Density, mean nearest-neighbour distance and minimum optical phonon frequency across crystals of space group I4/mcm

This page lists the density, mean nearest-neighbour distance and minimum optical phonon frequency of 17 crystals of space group I4/mcm. I calculated all values with SevenNet-l3i5 in SevenNet 0.13.0.

| crystal | density (g/cm³) | mean nearest-neighbour distance (Å) | min. optical phonon at Γ (cm⁻¹) |
|---|---|---|---|
| YAlO3 | 5.3 | 1.984 | −171 |
| CaRuO3 | 5.3 | 2.080 | −152 |
| InRuSn4 | 8.0 | 2.909 | −31 |
| ScInO3 | 5.3 | 2.122 | −339 |
| InTlTe2 | 6.9 | 3.058 | 11 |
| WAs2 | 10.9 | 2.548 | 61 |
| CaMnF4 | 3.6 | 2.177 | −80 |
| Ba3HfO5 | 6.4 | 2.318 | −115 |
| AlInO3 | 6.2 | 1.953 | −262 |
| ScGaO3 | 5.1 | 1.982 | −313 |
| NaO3 | 2.3 | 1.674 | 75 |
| LaLuO3 | 8.2 | 2.225 | −196 |
| Tl3SeO4F | 7.2 | 2.192 | −51 |
| ScAlO3 | 4.1 | 1.924 | −294 |
| GePb3O5 | 9.0 | 2.134 | −148 |
| Th2Tl | 11.8 | 3.213 | 29 |
| Th2Ag | 11.2 | 3.134 | 39 |

Of all entries, Th2Tl has the highest density, at 11.8 g/cm³, and NaO3 has the lowest, at 2.3 g/cm³. Sorting by mean nearest-neighbour distance puts the crystals roughly, but not exactly, in order of rising density. One exception is CaMnF4: its mean nearest-neighbour distance is larger than that of AlInO3 (2.177 Å against 1.953 Å), yet its density is lower (3.6 g/cm³ against 6.2 g/cm³). In the phonon table, a negative frequency stands for an imaginary one. Where one appears, the structure is not stable in this form.